For 14 films with (001) faces, the table gives the minimum direct gap, mean nearest-neighbour distance and surface energy as obtained from PBEsol calculations carried out with Quantum ESPRESSO.

```
crystal        crystal structure    film  minimum direct gap (eV)  mean nearest-neighbour distance (Å)  surface energy (J/m²)
BaWO4(001)                I4_1/a  12.5 Å                     4.59                               1.9365                   0.39
NaF(001)               rock salt  13.9 Å                     5.75                               2.3179                   0.29
Cd2P3I(001)                 C2/c   7.4 Å                     0.36                               2.4592                   0.69
TiSiO4(001)                 P2/c   6.7 Å                     1.94                               1.7941                   1.32
LiGaO2(001)             I4_1/amd   6.4 Å                     1.93                               1.9788                   1.16
Ba2ZrO4(001)              I4/mmm  13.4 Å                     3.09                               2.2683                   0.57
BeO(001)                P4_2/mnm   5.4 Å                     5.37                               1.5598                   1.88
YNbO4(001)                  P2/c  13.1 Å                     3.54                               1.9445                   1.03
NbGaO4(001)                 C2/m  12.6 Å                     3.60                               1.8849                   0.68
SnS2(001)                  Fd-3m  10.3 Å                     0.86                               2.5218                   0.39
CsReN2F2(001)               C2/c   9.2 Å                     1.63                               1.9891                   0.14
TaInO4(001)                 P2/c   7.8 Å                     2.65                               1.9342                   1.48
KCl(001)               rock salt  15.6 Å                     5.04                               3.1027                   0.13
BiSeCl(001)                 Pnma  11.2 Å                     1.74                               2.7979                   0.10
```

The surface energy ranges from 0.10 J/m² for BiSeCl(001) to 1.88 J/m² for BeO(001). The surface energy and the mean nearest-neighbour distance run roughly against each other: a higher surface energy usually comes with a smaller mean nearest-neighbour distance. Cd2P3I(001) and BaWO4(001) show that the rule can fail. The surface energy is higher for Cd2P3I(001) (0.69 J/m²) than for BaWO4(001) (0.39 J/m²), whereas the mean nearest-neighbour distance is larger for Cd2P3I(001) (2.4592 Å) than for BaWO4(001) (1.9365 Å). One more exception involves LiGaO2(001) and NbGaO4(001). If we compare the two, the surface energy of LiGaO2(001) is higher, 1.16 J/m² against 0.68 J/m². Its mean nearest-neighbour distance, however, is larger: 1.9788 Å for LiGaO2(001) and 1.8849 Å for NbGaO4(001). Averaged over the 8 crystals that contain oxygen, the surface energy is 1.06 J/m². For the remaining crystals the mean is 0.29 J/m².